The ionisation energy and minimum direct gap of sheets that contain selenium from calculation

All values in the table were calculated with r2SCAN+rVV10 in VASP and give the ionisation energy and minimum direct gap of 14 sheets that contain selenium. Structural relaxation was carried out beforehand with rev-vdW-DF2.

```
crystal                        form  ionisation energy (eV)  minimum direct gap (eV)
WMoSe4                     2 layers                     5.3                     1.48
B2SeC                      2 layers                     4.0                     3.17
GeSe                       2 layers                     4.7                     1.16
Sn2TeSe                    2 layers                     4.4                     0.83
WSe2           parallel, Se over Se                     5.3                     1.72
ZrSn2Se6               single layer                     6.2                     1.08
Ge3SnSe4                   2 layers                     4.8                     1.31
Sc2Ge2Se5              single layer                     6.0                     1.14
Sn2SeS                 single layer                     4.5                     1.32
MgIn2Se4                   2 layers                     5.6                     0.95
Sb2Se3                     2 layers                     5.2                     1.10
Ti2Tl2AsPSe10          single layer                     5.9                     1.27
PtSnSe4                single layer                     6.2                     1.65
SnSe                       2 layers                     4.6                     1.23
```

In this set, the minimum direct gap does not follow the ionisation energy in any clear way. The minimum direct gap is largest for B2SeC (3.17 eV) and smallest for Sn2TeSe (0.83 eV).